Listed here are 8 crystals of space group P4mm that contain selenium with their density and mean nearest-neighbour distance, each obtained from a PBE calculation in Quantum ESPRESSO.

```
crystal     density (g/cm³)  mean nearest-neighbour distance (Å)
Cu3TeSe                 7.2                                2.524
SrHfSb2Se2              7.0                                2.889
ZrPbSeO2                6.8                                2.305
Cu3Se2                  6.8                                2.463
LiBiSe2                 6.0                                2.693
Ba2CoNiSe4              6.0                                2.624
WMoSe6                  4.2                                2.353
KNaLi2Se2               2.8                                2.809
```

In this table, density and mean nearest-neighbour distance show no clear relation to each other.